The table below covers 9 crystals that contain aluminium. The Fermi velocity and density of states near the Fermi level in it were calculated with PBE, using Elk. One thing to keep in mind: the structures were relaxed beforehand with a different method, r2SCAN. Unlike the other values, the mean atomic mass doesn't come from a calculation. The formula fixes it.

```
crystal  structure  mean atomic mass (u)  mean Fermi velocity (×10⁵ m/s)  DOS within 0.2 eV of the Fermi level (states/eV per atom)
AlAg          Cmmm                    67                          10.589                                                      0.273
AlPd     CsCl type                    67                          10.483                                                      0.316
AlPt     CsCl type                   111                           9.394                                                      0.335
AlSb     NiAs type                    74                           8.483                                                      0.367
AlNi     CsCl type                    43                           7.313                                                      0.415
LiAl         Fd-3m                    17                           5.506                                                      0.177
TiAl2W        Pmmm                    71                           4.182                                                      0.522
Al2Mo       P6/mmm                    50                           3.955                                                      0.546
TiAl2Ag       P3m1                    52                           2.369                                                      0.924
```

- For density of states near the Fermi level, the two ends are TiAl2Ag at 0.924 states/eV per atom and LiAl at 0.177 states/eV per atom.
- A crystal with a higher density of states near the Fermi level here usually has a lower Fermi velocity, though it isn't a strict rule.
- Against the trend, AlPt has a higher density of states near the Fermi level than LiAl, 0.335 states/eV per atom against 0.177 states/eV per atom, and a Fermi velocity that is higher, 9.394 ×10⁵ m/s against 5.506 ×10⁵ m/s.
- In the series AlNi 0.415 states/eV per atom, AlPd 0.316 states/eV per atom, AlPt 0.335 states/eV per atom, one element is swapped for the next one down its group, but the density of states near the Fermi level doesn't follow a steady direction.